Using PBEsol in VASP 6.6.1, we computed the elastic constant C44 and formation energy of 15 crystals of three elements. The table summarizes these results.

```
crystal	C44 (GPa)	formation energy (eV/atom)
ScInN2 (I4_1/amd)	136.6	-0.9185
TiIr2W (P4/mmm)	131.8	-0.5364
Mn2MoSi (Heusler)	128.3	-0.3640
NbCo6W (P-6m2)	128.1	-0.1875
Al2NiCu (Heusler)	117.0	-0.4592
Ti2Al5Mo (P4/mmm)	96.5	-0.3307
TiInAu (half-Heusler)	56.9	-0.3186
Ga2SiS (I-42d)	47.3	-0.2649
MgZn2O3 (P3m1)	35.5	-1.8981
MgCdSe2 (I-42d)	21.9	-0.8857
MgZn3Se4 (P3m1)	18.4	-0.7896
Sn4PbSe5 (I4/mmm)	17.1	-0.4679
AgAu2N (P4/mmm)	10.4	0.7362
BaHgSe2 (R-3m)	1.4	-1.0172
NaPbSb (P4/nmm)	0.5	-0.1317
```

In this set, the formation energy does not follow the elastic constant C44 in any clear way.